## Change in volume per atom and distance to the site's neighbours across point defects in crystals that contain lead

The table lists change in volume per atom and distance to the site's neighbours for 12 point defects in crystals that contain lead, calculated with PBEsol in the unnamed code.

```
crystal     crystal structure                      defect  change in volume (%)  mean distance to neighbours (Å)
ZrTi2Pb3O9               Pmm2   F-doped, cell of 30 atoms                  -1.8                           2.2644
Ag5Pb2O6                P-31m                     16.7% N                  -1.6                           2.1511
Si3Ge5Pb2               I-4m2                       20% P                  -1.5                           2.5121
PbTe                rock salt  Mg-doped, cell of 32 atoms                  -1.2                           3.0716
TaPbSe2                 P-6m2                       25% W                  -1.0                           2.5440
Pt2PbO4                   P-1                     6.25% N                  -0.2                           1.9385
Ta3Pb                   Pm-3n                    4.17% Nb                   0.0                           3.0879
Ti3Pb2O8                 C2/m  Ga-doped, cell of 26 atoms                   0.0                           1.8556
SnPb4Se5                 R-3m  Sb-doped, cell of 40 atoms                   0.2                           3.0679
Pb6Te2Se3S               C2/m                    11.1% Cl                   0.4                           3.1739
BaTaAlPbO6              F-43m   N-doped, cell of 30 atoms                   0.4                           2.0198
GePb2C                    R3m                       25% N                   0.6                           2.3966
```

The change in volume per atom is largest for GePb2C with 25% N, at 0.6 %, and smallest for F-doped ZrTi2Pb3O9, at -1.8 %. In this set, the change in volume per atom does not follow the distance to the site's neighbours in any clear way. With almost equal distance to the site's neighbours, 3.0716 Å for Mg-doped PbTe and 3.0879 Å for Ta3Pb with 4.17% Nb, the two differ clearly in change in volume per atom: -1.2 % against 0.0 %.